Crystals of space group R3: calculated mean nearest-neighbour distance and formation energy

This entry collects mean nearest-neighbour distance and formation energy for 9 crystals of space group R3. The values come from PBE calculations carried out in VASP 6.6.1. The mean atomic mass given for each crystal follows from its formula alone.

| crystal | mean nearest-neighbour distance (Å) | formation energy (eV/atom) | mean atomic mass (u) |
|---|---|---|---|
| Zr3Ge3N8 | 1.91 | −0.604 | 43.12 |
| Sc3Al2Ga2InO12 | 1.96 | −2.684 | 31.75 |
| GaIn3O6 | 2.08 | −1.602 | 51.02 |
| ScAl3O6 | 1.90 | −3.103 | 22.19 |
| LuGa3O6 | 1.98 | −2.243 | 48.01 |
| Li2TaVO6 | 1.87 | −2.504 | 34.18 |
| Fe4Te3S5 | 2.35 | −0.273 | 63.87 |
| Ti4Si3Ge | 2.61 | −0.496 | 43.54 |
| Li2TaPO6 | 1.82 | −2.323 | 32.18 |

The mean nearest-neighbour distance ranges from 1.82 Å for Li2TaPO6 to 2.61 Å for Ti4Si3Ge. As a rule, though not always, a larger mean nearest-neighbour distance comes with a higher mean atomic mass. Compare Sc3Al2Ga2InO12 and Li2TaVO6: the mean nearest-neighbour distance is larger for Sc3Al2Ga2InO12 (1.96 Å as opposed to 1.87 Å), yet the mean atomic mass of Sc3Al2Ga2InO12 is lower, at 31.75 u against 34.18 u. Zr3Ge3N8 and ScAl3O6 have almost the same mean nearest-neighbour distance (1.91 Å and 1.90 Å) but clearly different values of mean atomic mass (43.12 u and 22.19 u).